Maximum atomic spin moments for a set of crystals that contain vanadium

I ran r2SCAN calculations in VASP 6.6.1 for 12 crystals that contain vanadium, and the table below gives the maximum atomic spin moments that came out of them. I should add that the structures used here had already been relaxed with PBE+U. The mean atomic mass in the table is not a result of the calculations but follows directly from the formula.

```json
[
  {"crystal": "VAlO3", "structure": "R-3", "mean atomic mass (u)": 25.18, "max. spin moment of an atom (μB)": 1.76},
  {"crystal": "V2OF5", "structure": "P3_2", "mean atomic mass (u)": 26.61, "max. spin moment of an atom (μB)": 1.76},
  {"crystal": "Ca4VO6", "structure": "R-3c", "mean atomic mass (u)": 27.93, "max. spin moment of an atom (μB)": 0.92},
  {"crystal": "K4V2NiO6", "structure": "C2/m", "mean atomic mass (u)": 31.77, "max. spin moment of an atom (μB)": 1.55},
  {"crystal": "V3AlAgO8", "structure": "Cm", "mean atomic mass (u)": 31.97, "max. spin moment of an atom (μB)": 1.19},
  {"crystal": "TiVCuO4", "structure": "C2/m", "mean atomic mass (u)": 32.34, "max. spin moment of an atom (μB)": 1.86},
  {"crystal": "SrCaV2O6", "structure": "Cmcm", "mean atomic mass (u)": 32.56, "max. spin moment of an atom (μB)": 1.06},
  {"crystal": "Nb2VO7", "structure": "Cm", "mean atomic mass (u)": 34.87, "max. spin moment of an atom (μB)": 1.06},
  {"crystal": "CsScV2O7", "structure": "Pmc2_1", "mean atomic mass (u)": 35.61, "max. spin moment of an atom (μB)": 0.00},
  {"crystal": "Sr2VAlO5", "structure": "Ima2", "mean atomic mass (u)": 37.02, "max. spin moment of an atom (μB)": 1.77},
  {"crystal": "VCd2SbO6", "structure": "Cmc2_1", "mean atomic mass (u)": 49.35, "max. spin moment of an atom (μB)": 1.71},
  {"crystal": "V2Ag5O6", "structure": "P-31m", "mean atomic mass (u)": 56.71, "max. spin moment of an atom (μB)": 1.05}
]
```

The mean atomic mass and the maximum atomic spin moment do not seem to be connected in any obvious way here. TiVCuO4 and SrCaV2O6 have nearly the same mean atomic mass, 32.34 u and 32.56 u, yet their maximum atomic spin moments differ clearly, at 1.86 μB and 1.06 μB. No crystal in the table has a maximum atomic spin moment above that of TiVCuO4, which is 1.86 μB, or below that of CsScV2O7, which is 0.00 μB.